In this exercise we examine 11 crystals of the Cu3Au type. The table reports their lattice parameter a, transverse speed of sound and Poisson's ratio, each calculated with PET-OMAD-S as implemented in UPET.

| crystal | a (Å) | transverse speed of sound (km/s) | Poisson's ratio |
|---|---|---|---|
| PdRu3 | 3.79 | 3.67 | 0.2568 |
| Ag3Pt | 4.01 | 1.79 | 0.3644 |
| Mg3Hg | 4.36 | 1.67 | 0.3662 |
| CaLa3 | 5.23 | 1.24 | 0.3379 |
| Pd3Ir | 3.85 | 2.52 | 0.3168 |
| Ir3Ru | 3.81 | 3.60 | 0.2144 |
| NaGe3 | 4.22 | 1.93 | 0.3323 |
| HgPd3 | 3.97 | 1.57 | 0.4005 |
| HfZn3 | 3.99 | 2.28 | 0.2218 |
| La3Y | 5.10 | 0.95 | 0.4034 |
| IrRu3 | 3.78 | 3.93 | 0.2125 |

In most cases, the crystals whose transverse speed of sound is higher are those whose Poisson's ratio is lower. Consider, as a counterexample, Mg3Hg and CaLa3. The transverse speed of sound is 1.67 km/s for Mg3Hg and 1.24 km/s for CaLa3, whereas the Poisson's ratio is 0.3662 and 0.3379, so the Poisson's ratio of Mg3Hg is higher despite its higher transverse speed of sound. The transverse speed of sound is highest for IrRu3, which reaches 3.93 km/s, and lowest for La3Y, which has 0.95 km/s.